This section reports calculated values of the distance to the site's neighbours, substitution energy and change in volume per atom for 6 point defects in crystals that contain selenium. All calculations were carried out in MACE at the MACE-MPA-0 level.

\begin{tabular}{lrrrrr}
\hline
crystal & crystal structure & defect & mean distance to neighbours (Å) & substitution energy (eV) & change in volume (\%) \\
\hline
InCuSe2 & I-42d & Be-doped, cell of 32 atoms & 2.30 & -0.3 & -0.93 \\
BaCu2Se2 & I4/mmm & Br-doped, cell of 25 atoms & 3.11 & -0.1 & 2.23 \\
MgSe & wurtzite & Cl-doped, cell of 36 atoms & 2.79 & 0.0 & -0.64 \\
InAgSe2 & R-3m & Zn-doped, cell of 28 atoms & 2.73 & 0.6 & -1.64 \\
GaCd2CuSe4 & I-42m & Pb-doped, cell of 32 atoms & 2.85 & 1.1 & 3.24 \\
Mg2SeS & R3m & Sb-doped, cell of 28 atoms & 2.84 & 3.5 & 1.84 \\
\hline
\end{tabular}

Ordering the crystals by distance to the site's neighbours shows that the change in volume per atom mostly follows. Those with a larger distance to the site's neighbours usually have a larger change in volume per atom. Against this tendency, Br-doped BaCu2Se2 has a larger distance to the site's neighbours than Pb-doped GaCd2CuSe4 (3.11 Å and 2.85 Å) but a smaller change in volume per atom (2.23 % and 3.24 %). Of all crystals listed, Br-doped BaCu2Se2 shows the largest distance to the site's neighbours (3.11 Å). At the other end of the range stands Be-doped InCuSe2, with 2.30 Å. The defect energies are given for neutral defects, with atoms exchanged with the pure elements.